For 11 crystals of space group Pmmm that contain germanium, the band gaps were calculated with PBE, using CP2K. The results are given in the following table. Before these calculations, the structures were relaxed with PBEsol. Unlike the other columns, the mean atomic mass was derived from the formula of each crystal rather than calculated.

| crystal | mean atomic mass (u) | band gap (eV) |
|---|---|---|
| Hf2SiGe | 114 | 0.00 |
| Zr2SiGe | 71 | 0.00 |
| TiNbSiGe | 60 | 0.00 |
| Ti3NbSi2Ge2 | 55 | 0.00 |
| Ti2SiGe | 49 | 0.00 |
| GeSnO4 | 43 | 0.59 |
| HfTi2GeO8 | 40 | 1.22 |
| SiGeSn2O8 | 39 | 0.92 |
| ZrGe3O8 | 36 | 1.02 |
| TiGeO4 | 31 | 1.37 |
| SiGeO4 | 27 | 2.89 |

Separating the 6 crystals that contain oxygen from the others gave a mean band gap of 1.33 eV for the former and 0.00 eV for the latter. In most cases, a larger band gap was accompanied by a lower mean atomic mass. This did not hold for HfTi2GeO8 and SiGeSn2O8. The band gap of HfTi2GeO8, 1.22 eV, exceeded that of SiGeSn2O8, 0.92 eV, but the mean atomic mass of HfTi2GeO8 was higher, at 40 u against 39 u.